# Data on films that contain silicon: electron affinity, ionisation energy and band gap

Calculated with revPBE in SIESTA, the electron affinity, ionisation energy and band gap of 15 films that contain silicon are set out below. All crystal structures were relaxed beforehand with PBEsol.

```
crystal          crystal structure                    film  electron affinity (eV)  ionisation energy (eV)  band gap (eV)
MoSi3C4(11-20)                P3m1                   6.2 Å                   4.262                     4.4            0.2
Mg2SiSnN4(100)                 I-4                  11.8 Å                   4.646                     4.9            0.2
Si3Ge(010)                      Cc        10.0 Å, H-capped                   3.842                     4.1            0.2
Si2GeC(100)                 Pmn2_1                  10.1 Å                   4.384                     4.7            0.3
Si4GeC3(010)                    Cm                   8.0 Å                   4.059                     4.6            0.6
SiGeO4(001)                P-42_1m                  16.7 Å                   5.185                     6.1            0.9
ZrSiC2(11-20)               P6_3mc                   8.2 Å                   2.359                     3.3            0.9
Si5S2O8(10-10)                   –   7 Å, S at the surface                   5.083                     6.4            1.3
Si5Se2O8(10-10)                  –  7 Å, Se at the surface                   4.555                     5.9            1.3
SiO2(10-10)                      –   7 Å, O at the surface                   5.247                     7.3            2.0
Si5Sn(11-20)                  P3m1         4.0 Å, H-capped                   2.846                     5.0            2.2
Si2Ge3Sn(11-20)               P3m1         4.1 Å, H-capped                   2.660                     4.9            2.2
MgSiO3(001)                   C2/m                  16.5 Å                   2.910                     5.8            2.9
Lu2Si2O7(110)                 C2/m                  15.8 Å                   1.928                     6.3            4.4
HfSiO4(100)                 P4/nbm                   5.0 Å                   2.647                     7.2            4.6
```

Crystals with a larger band gap tend to have a higher ionisation energy as well. The tendency does not hold for ZrSiC2(11-20) and Mg2SiSnN4(100). Here the crystal with the larger band gap, ZrSiC2(11-20) (0.9 eV against 0.2 eV), has the lower ionisation energy (3.3 eV against 4.9 eV). Another exception is found for Si2Ge3Sn(11-20) and SiGeO4(001). Of the two, Si2Ge3Sn(11-20) has the larger band gap, at 2.2 eV against 0.9 eV, but its ionisation energy (4.9 eV) is lower than that of SiGeO4(001) (6.1 eV).